Using PET-OMAD-S in UPET 0.3.1, we obtain the change in volume per atom and distance to the site's neighbours of 11 point defects in crystals that contain carbon. The table below lists the results.

```
crystal	crystal structure	defect	change in volume (%)	mean distance to neighbours (Å)
Ti3Mo3Si2C4	P3m1	16.7% Hf	1.948	2.194
Ti2Ta2NbC5	R3m	25% Hf	1.184	2.261
Si4PbC5	P3m1	5% B	0.991	1.950
Ti5Al2C3	R-3m	11.1% B	0.923	2.172
Zr2CN	R-3m	14.3% B	0.818	2.331
Nb2PC	P6_3/mmc	As-doped, cell of 32 atoms	0.698	2.619
LiC6	P6/mmm	Mg-doped, −3% biaxial strain in the (0001) plane, cell of 42 atoms	0.651	2.345
V2AlC	P6_3/mmc	Ga-doped, cell of 32 atoms	-0.136	2.790
Hf2CO	R-3m	25% N	-0.398	2.301
Si2GeSnC2	P3m1	25% Ga	-0.557	2.337
Zr2InC	P6_3/mmc	12.5% Zn	-0.824	3.214
```

The change in volume per atom ranges from −0.824 % for Zr2InC with 12.5% Zn to 1.948 % for Ti3Mo3Si2C4 with 16.7% Hf. The change in volume per atom and the distance to the site's neighbours largely run against each other: a larger change in volume per atom usually comes with a smaller distance to the site's neighbours. As-doped Nb2PC and Hf2CO with 25% N go against this tendency: As-doped Nb2PC has the larger change in volume per atom (0.698 % against −0.398 %), yet its distance to the site's neighbours is larger (2.619 Å against 2.301 Å). Averaged over the 3 crystals that contain titanium, the change in volume per atom is 1.352 %, compared with 0.155 % for the rest.